**Summary of electron affinity and ionisation energy for sheets that contain tellurium**

Listed below are 9 sheets that contain tellurium together with their electron affinity and ionisation energy. Each value comes from a calculation with rev-vdW-DF2 in Quantum ESPRESSO 7.5.

| crystal | form | electron affinity (eV) | ionisation energy (eV) |
|---|---|---|---|
| GaTe | single layer | 4.11 | 5.522 |
| GeSb2Te3Se | single layer | 4.85 | 5.258 |
| SnBiSbTe4 | single layer | 4.47 | 5.176 |
| WMoTe2Se2 | 2 layers | 4.10 | 5.135 |
| MoTe2 | parallel, Te over Te | 4.01 | 5.098 |
| Sn2BiSb3Te8 | 2 layers | 4.55 | 4.953 |
| GeTe | 2 layers | 4.79 | 4.879 |
| WTe2 | 3 layers | 3.91 | 4.867 |
| SnTe | 3 layers | 4.35 | 4.435 |

In this table, the ionisation energy and the electron affinity show no clear relation to each other.